## Calculated volume per atom and minimum direct gap of crystals of space group P3m1

For 15 crystals of space group P3m1, the volume per atom and minimum direct gap were calculated with MS2 using GPAW 26.7.0, and the results are given in the following table.

| crystal | volume per atom (Å³) | minimum direct gap (eV) |
|---|---|---|
| ZnCdHgSe3 | 26.696 | 0.274 |
| In3As2P | 27.282 | 0.287 |
| Cd2HgSeS2 | 26.586 | 0.321 |
| ZnCdHgTe3 | 32.072 | 0.399 |
| Al2GaSbP2 | 23.284 | 0.482 |
| CdHgS2 | 25.767 | 0.525 |
| Ga2InAsP2 | 23.043 | 0.611 |
| AuSbS2 | 25.913 | 0.618 |
| Cd3Te2Se | 32.270 | 0.626 |
| BaAlGeH | 21.344 | 1.323 |
| ScInN2 | 14.902 | 1.436 |
| ScCuNF | 14.778 | 1.596 |
| AlB2AsP2 | 15.081 | 2.144 |
| ScGaN2 | 13.102 | 2.161 |
| ScAlN2 | 12.382 | 3.545 |

On the whole, where the minimum direct gap was larger, the volume per atom was smaller. Compared with Cd2HgSeS2, Cd3Te2Se had a larger minimum direct gap, 0.626 eV against 0.321 eV, and yet a larger volume per atom, 32.270 Å³ against 26.586 Å³, contrary to the tendency. Of the crystals in the table, Cd3Te2Se had the largest volume per atom, at 32.270 Å³, and ScAlN2 the smallest, at 12.382 Å³. Each step down the group in the series ScAlN2 12.382 Å³, ScGaN2 13.102 Å³, ScInN2 14.902 Å³ brought an increase in the volume per atom.